**Calculated density, formation energy and mean nearest-neighbour distance for crystals of space group Pm**

We used VASP 6.6.1 with LDA to calculate the density, formation energy and mean nearest-neighbour distance of 11 crystals of space group Pm. The table shows what came out. The mean atomic mass in the table is not a calculated result, since it follows directly from the formula.

```
crystal       density (g/cm³)  formation energy (eV/atom)  mean atomic mass (u)  mean nearest-neighbour distance (Å)
GaSb7As8                6.612                        0.00                  95.1                               2.6768
In2Cu3Ag3              10.156                        0.01                  93.0                               2.6758
AlGaIn2SbAs3            5.343                       −0.21                  84.1                               2.5153
Si2Ge4SnPb              5.556                        0.17                  84.1                               2.4610
Zr2Ni2SiGe3             7.579                       −0.58                  68.2                               2.4480
Pd4Si3Ge                8.265                       −0.60                  72.8                               2.4255
Ge8Pb3C                 7.073                        0.37                 101.2                               2.3681
TiNi2PtSi4              7.380                       −0.51                  59.1                               2.3630
Zn5Cd2HgS8              5.074                       −0.73                  63.0                               2.3320
YSc6AlN8                4.680                       −2.12                  31.1                               2.1660
Hf2GeSnO8               8.670                       −2.90                  56.4                               1.9451
```

Ge8Pb3C comes out with the highest formation energy in the table, 0.37 eV/atom, while Hf2GeSnO8 has the lowest, −2.90 eV/atom. Most of the time, the crystals whose mean atomic mass is higher are also the ones whose formation energy is higher. This does not hold for GaSb7As8 and Si2Ge4SnPb, though: the mean atomic mass of GaSb7As8 is higher (95.1 u compared with 84.1 u), yet its formation energy is lower than that of Si2Ge4SnPb (0.00 eV/atom compared with 0.17 eV/atom).